**Bulk modulus, elastic constant C44 and volume per atom of crystals that contain vanadium**

I ran 11 crystals that contain vanadium through SevenNet 0.13.0 at the SevenNet-l3i5 level. The table gives their bulk modulus, elastic constant C44 and volume per atom. The mean atomic mass column comes straight from the formula, not from the calculations.

```
crystal               bulk modulus (GPa)  C44 (GPa)  mean atomic mass (u)  volume per atom (Å³)
V4SeS7 (R3m)                          34         13                 42.26                  18.6
Na2VZnO4 (P-6m2)                      66         31                 28.29                  13.4
HfVNi2 (P4/mmm)                      183         35                 86.70                  14.2
Li2NbVS6 (R-3)                        57         42                 35.01                  17.8
Sc2V2CuIr (P4/mmm)                   113         43                 74.59                  16.4
VCoSi (half-Heusler)                 222         44                 45.99                  13.5
Ba2TiVO6 (P4/mmm)                    153         97                 46.95                  13.0
HfTi4V2N7 (R3m)                      319        129                 40.71                   9.6
Ti2VCN2 (P3m1)                       306        176                 31.12                   9.4
Ta4VC5 (R-3m)                        319        203                 83.48                  10.8
VIr3 (Cu3Au type)                    319        205                156.90                  14.2
```

If you sort by elastic constant C44, the bulk modulus mostly rises along with it. A higher elastic constant C44 tends to mean a higher bulk modulus. Sc2V2CuIr and HfVNi2 go against this. Sc2V2CuIr has the higher elastic constant C44 of the two (43 GPa against 35 GPa), but its bulk modulus is lower: 113 GPa against 183 GPa.